Shear modulus and maximum zone-centre phonon frequency without LO shift across crystals of space group P-6m2 that contain iridium

This table holds calculated values of shear modulus and maximum zone-centre phonon frequency without LO shift for 9 crystals of space group P-6m2 that contain iridium. The calculations used PET-OMat-S and were run in UPET.

| crystal | shear modulus (GPa) | max. phonon at Γ, no LO shift (cm⁻¹) |
|---|---|---|
| Ir9Mo | 132 | 234.6 |
| Ir3Ru3W2 | 179 | 240.8 |
| NiIr11 | 121 | 243.8 |
| NiIr5 | 119 | 243.9 |
| NiIrRu2 | 128 | 249.3 |
| Mn6PtIr | 97 | 260.8 |
| PdIr4Si | 34 | 263.9 |
| Co7Ir | 102 | 274.4 |
| Al5Co3Ir2 | 38 | 308.5 |

No crystal in the table exceeds the maximum zone-centre phonon frequency without LO shift of Al5Co3Ir2, and none falls below that of Ir9Mo. The shear modulus and the maximum zone-centre phonon frequency without LO shift tend to move in opposite directions. Where the shear modulus is higher, the maximum zone-centre phonon frequency without LO shift is mostly lower. An exception appears between Ir3Ru3W2 (shear modulus 179 GPa, maximum zone-centre phonon frequency without LO shift 240.8 cm⁻¹) and Ir9Mo (shear modulus 132 GPa, maximum zone-centre phonon frequency without LO shift 234.6 cm⁻¹). The shear modulus is higher for Ir3Ru3W2, but its maximum zone-centre phonon frequency without LO shift is higher.